Films with (10-10) faces: ionisation energy, band gap and electron affinity

This table gives ionisation energy, band gap and electron affinity for 8 films with (10-10) faces, all values calculated with PBE in VASP.

| crystal | crystal structure | film | ionisation energy (eV) | band gap (eV) | electron affinity (eV) |
|---|---|---|---|---|---|
| ZnO(10-10) | – | 11 Å, Zn at the surface | 5.8 | 0.894 | 4.9 |
| GaAs(10-10) | wurtzite | 3.5 Å | 5.3 | 1.619 | 3.7 |
| HgTe(10-10) | P3_221 | 6.9 Å | 4.8 | 0.640 | 4.2 |
| Si(10-10) | P6_3/mmc | 16.7 Å, H-capped | 4.5 | 0.640 | 3.8 |
| SiSn(10-10) | wurtzite | 7.4 Å, H-capped | 4.6 | 1.002 | 3.6 |
| HfGeO4(10-10) | P6_3mc | 5.2 Å | 5.7 | 1.040 | 4.7 |
| MgTe(10-10) | wurtzite | 16.0 Å | 5.8 | 2.382 | 3.4 |
| NbGaC2(10-10) | P6_3mc | 5.9 Å | 3.6 | 0.232 | 3.3 |

The band gap ranges from 0.232 eV for NbGaC2(10-10) to 2.382 eV for MgTe(10-10). The ionisation energy broadly follows the band gap: crystals whose band gap is larger mostly have a higher ionisation energy. GaAs(10-10) departs from this: its band gap is larger than that of ZnO(10-10) (1.619 eV against 0.894 eV), yet its ionisation energy is lower (5.3 eV against 5.8 eV).